### Calculated distance to the site's neighbours, maximum gap near the Fermi level, maximum atomic spin moment and change in volume per atom of point defects in crystals that contain oxygen

The following table gives calculated values for 7 point defects in crystals that contain oxygen. The distance to the site's neighbours, maximum gap near the Fermi level, maximum atomic spin moment and change in volume per atom were computed with LDA, and all runs were performed with SIESTA.

```
crystal,crystal structure,defect,mean distance to neighbours (Å),max. gap near the Fermi level (eV),max. spin moment of an atom (μB),change in volume (%)
SiO2,I-4m2,10% Ag,1.95,4.2,0.2,-0.80
SiGeN2O,P2_1,16.7% B,1.54,3.7,0.3,-2.34
Al3InO6,R3,8.33% N,2.00,2.4,0.6,1.17
Ba2ZrSnO6,P4/mmm,16.7% N,2.08,2.3,0.8,1.77
SrBi2O4,C2/m,"Cd-doped, cell of 28 atoms",2.22,1.6,0.4,-1.96
Mg7ZnO8,Cmmm,7.14% Au,2.26,1.4,0.5,3.21
ZnIn4CdO8,F-43m,12.5% N,2.15,0.4,0.5,0.77
```

Crystals with a larger change in volume per atom tend to have a larger maximum atomic spin moment as well, although the relation is not strict. This does not hold for Mg7ZnO8 with 7.14% Au and Al3InO6 with 8.33% N. The change in volume per atom is 3.21 % for Mg7ZnO8 with 7.14% Au and 1.17 % for Al3InO6 with 8.33% N, while the maximum atomic spin moment is 0.5 μB and 0.6 μB, so the maximum atomic spin moment of Mg7ZnO8 with 7.14% Au is smaller. Among all entries, the change in volume per atom is largest for Mg7ZnO8 with 7.14% Au, with 3.21 %, and smallest for SiGeN2O with 16.7% B, with −2.34 %.